## Computed band gaps across crystals of space group Pm

For 8 crystals of space group Pm, we calculated the band gaps with HSE06@PBE as implemented in GPAW. Structural relaxation was carried out earlier with a separate method, r2SCAN. The mean atomic mass follows from the formula alone and does not come from the calculations.

| crystal | mean atomic mass (u) | band gap (eV) |
|---|---|---|
| Sr2AlGaSi2H2 | 41 | 0.931 |
| K2GeSnCl6 | 48 | 3.864 |
| K2GeSnBr6 | 75 | 3.405 |
| MgZnCd2Se4 | 79 | 1.834 |
| Ge6Sn2TeSe7 | 85 | 0.512 |
| ZnCd2HgSe4 | 101 | 1.040 |
| K2GeSnI6 | 103 | 2.521 |
| Bi4Se4I3Cl | 131 | 2.173 |

No consistent trend connects the mean atomic mass with the band gap in this table.